# Crystals of space group Imm2 that contain nitrogen: density, minimum optical phonon frequency, Young's modulus and lattice parameter a

For 7 crystals of space group Imm2 that contain nitrogen, the density, minimum optical phonon frequency, Young's modulus and lattice parameter a were calculated with GFN1-xTB, using tblite. The values are given in the table below.

\begin{tabular}{lrrrr}
\hline
crystal & density (g/cm³) & min. optical phonon at Γ (cm⁻¹) & Young's modulus (GPa) & a (Å) \\
\hline
Ga5As4N & 5.2 & 53.39 & 83.11 & 3.97 \\
Al7As2P3N2 & 3.0 & 47.18 & 83.80 & 3.80 \\
B7As2P3N2 & 3.9 & 104.60 & 330.59 & 3.12 \\
B5As3N2 & 5.1 & 150.51 & 362.70 & 3.09 \\
B5P3N2 & 3.1 & 234.63 & 427.67 & 2.99 \\
B5As2N3 & 4.8 & 185.63 & 459.65 & 2.93 \\
B3PN2 & 3.3 & 352.25 & 538.69 & 2.81 \\
\hline
\end{tabular}

When the crystals are sorted by lattice parameter a, their order is exactly the reverse of that obtained by sorting by Young's modulus. In this set, the Young's modulus is highest for B3PN2 and lowest for Ga5As4N, with values of 538.69 GPa and 83.11 GPa.